Table of formation energy and mean nearest-neighbour distance for crystals that contain molybdenum

Here we compare 12 crystals that contain molybdenum. We calculate their formation energy and mean nearest-neighbour distance with PET-OMat-S, using UPET.

<table>
<tr><th>crystal</th><th>formation energy (eV/atom)</th><th>mean nearest-neighbour distance (Å)</th></tr>
<tr><td>Ta3Al2Mo3C4 (P3m1)</td><td>-0.4160</td><td>2.263</td></tr>
<tr><td>RuMoN (P4/nmm)</td><td>-0.1363</td><td>2.282</td></tr>
<tr><td>Re5Mo3 (P4/mmm)</td><td>0.1582</td><td>2.696</td></tr>
<tr><td>CrMoN2 (P4/mmm)</td><td>-0.2643</td><td>2.094</td></tr>
<tr><td>VMoB2 (Amm2)</td><td>-0.6938</td><td>2.051</td></tr>
<tr><td>HfMoCN (Pm)</td><td>-0.6274</td><td>2.099</td></tr>
<tr><td>MoB2 (R-3m)</td><td>-0.4423</td><td>1.935</td></tr>
<tr><td>Al4Ir2Ru2Mo (P3m1)</td><td>-0.1723</td><td>2.509</td></tr>
<tr><td>TlMo6S8 (R-3)</td><td>-0.6810</td><td>2.441</td></tr>
<tr><td>Rb4MoS4 (P-43m)</td><td>-0.8798</td><td>2.787</td></tr>
<tr><td>Mo6SnS8 (R-3)</td><td>-0.6741</td><td>2.437</td></tr>
<tr><td>TaV2MoC4 (C2/m)</td><td>-0.3597</td><td>2.110</td></tr>
</table>

We find the highest formation energy for Re5Mo3, at 0.1582 eV/atom, and the lowest formation energy for Rb4MoS4, at -0.8798 eV/atom. The formation energy does not follow the mean nearest-neighbour distance in any clear way across these crystals. If we take the 3 crystals that contain sulfur, their formation energy averages -0.7450 eV/atom. The rest average -0.3282 eV/atom.

Keep in mind that calculations like these do not reveal whether the crystals can all be made. Some of them exist only on paper.